# Crystals that contain nitrogen, minimum direct gaps

For 19 crystals that contain nitrogen, the table gives the minimum direct gaps as calculated with r2SCAN in GPAW. The crystal structures had been relaxed with PBEsol beforehand. The column of mean atomic mass is derived from the formula and is not a result of the calculations.

```
crystal,structure,minimum direct gap (eV),mean atomic mass (u)
Al2InN3,I-4m2,2.229,35.1
AlGa5N6,P31m,2.908,38.3
InAlN2,P4/mmm,3.039,42.5
BN,wurtzite,8.998,12.4
ScAlN2,P4/mmm,1.143,25.0
YScGaN3,I4mm,1.040,40.9
MgGeN2,R3m,0.530,31.2
Y2InN3,P-3m1,2.397,55.8
ScN,NiAs type,0.368,29.5
YSc2N3,Immm,0.898,36.8
YSc2InN4,I4/mmm,1.068,43.7
Ti2SeN2,Cmc2_1,1.185,40.5
AlGaPN,Pmc2_1,0.674,35.4
YScN2,P-4m2,2.362,40.5
ScAl3N4,Pm-3m,2.601,22.7
Sc2AlN3,R3,2.542,26.5
ScN,rock salt,1.279,29.5
AlBN2,P-4m2,3.649,16.5
ScAlBN3,P3m1,1.734,20.8
```

In this table, the minimum direct gap and the mean atomic mass show no clear relation.